We calculated the mean nearest-neighbour distance and density for 7 crystals of four elements with PET-OMat-S in UPET. The results are given in the table. Only the mean atomic mass was independent of the calculations, being fixed by the formula of each crystal.

| crystal | mean nearest-neighbour distance (Å) | density (g/cm³) | mean atomic mass (u) |
|---|---|---|---|
| Al3Ga2InAs6 (Cm) | 2.495 | 4.4 | 65 |
| ScAl2In2N5 (R3m) | 1.994 | 4.9 | 40 |
| ZrTi3Si2Ge2 (Pmm2) | 2.649 | 5.5 | 55 |
| Ga2TlCuTe4 (I-42m) | 2.720 | 5.6 | 115 |
| ZrNiRuSi2 (I-4m2) | 2.455 | 6.9 | 61 |
| Cr3Fe3Ni2C2 (P-4m2) | 2.025 | 7.3 | 46 |
| ZrHf3Si6Ge2 (C2) | 2.664 | 7.7 | 78 |

When the crystals were compared by mean atomic mass and by mean nearest-neighbour distance, a higher mean atomic mass was mostly matched by a larger mean nearest-neighbour distance. One exception was Al3Ga2InAs6. Its mean atomic mass of 65 u was higher than the 55 u of ZrTi3Si2Ge2, but its mean nearest-neighbour distance of 2.495 Å was smaller than the 2.649 Å of ZrTi3Si2Ge2. At one end of the range stood Ga2TlCuTe4, with a mean nearest-neighbour distance of 2.720 Å, the largest mean nearest-neighbour distance in the table. At the other end stood ScAl2In2N5, with 1.994 Å.